**On the band gap and effective electron mass of crystals that contain strontium**

For 6 crystals that contain strontium, the band gap and effective electron mass were calculated with LDA+U, using SIESTA 5.4.2. The results are collected in the following table. Before these calculations, the structures had been relaxed with a different method, PBEsol. The mean atomic mass listed in the table followed from the formula alone, not from the calculations.

```
crystal     structure  band gap (eV)  mean atomic mass (u)  electron mass (mₑ)
Sr2HfTiO6        I4/m            3.0                    50                0.75
BaSrZrTiO6       Pmm2            2.7                    46                0.62
BaSr2Hf3O9      P-3m1            3.5                    66                0.45
Sr3VMnO8          R3m            1.7                    38                1.70
BaSr2Ti3O9      P-3m1            2.2                    40                0.60
BaSr2Zr3O9      P-3m1            3.1                    49                0.47
```

In most cases, a crystal with a larger band gap than another had a smaller effective electron mass. This did not hold for Sr2HfTiO6 and BaSr2Ti3O9. The band gap of Sr2HfTiO6 was larger (3.0 eV against 2.2 eV), while its effective electron mass was larger (0.75 mₑ against 0.60 mₑ).

The effective electron mass ranged from 0.45 mₑ for BaSr2Hf3O9 to 1.70 mₑ for Sr3VMnO8. The series BaSr2Ti3O9 0.60 mₑ, BaSr2Zr3O9 0.47 mₑ, BaSr2Hf3O9 0.45 mₑ showed a steady fall of the effective electron mass as one element was replaced by the next one down its group.